**Screening crystals of space group P-43m by band gap, density and volume per atom**

Here we give the band gap, density and volume per atom for 12 crystals of space group P-43m. These are calculated values, obtained with PBEsol in VASP 6.6.1.

```
crystal	band gap (eV)	density (g/cm³)	volume per atom (Å³)
NaLi7O4	4.5	2.1	8.871
H4BrN	4.2	2.6	10.344
Zr3TiS8	0.6	4.1	19.530
Y3ZnTlP4	0.9	4.2	29.032
CdSn3Te4	0.0	4.8	41.975
GaB3As4	0.4	5.3	15.722
Ge3Sn4C	0.0	5.9	24.946
Cu3AgI4	1.1	6.0	27.935
VHgPb3P4	0.0	6.9	26.683
Co4OsN4	0.0	9.0	9.899
Ta3NbRu4Sb4	0.5	11.0	19.131
LuPtBi	0.0	12.9	24.820
```

Sorting the table by band gap shows the density mostly decreasing as the band gap increases. Compare Ta3NbRu4Sb4 and CdSn3Te4. The band gap of Ta3NbRu4Sb4 (0.5 eV) is larger than that of CdSn3Te4 (0.0 eV), but the density of Ta3NbRu4Sb4 (11.0 g/cm³) is higher than that of CdSn3Te4 (4.8 g/cm³).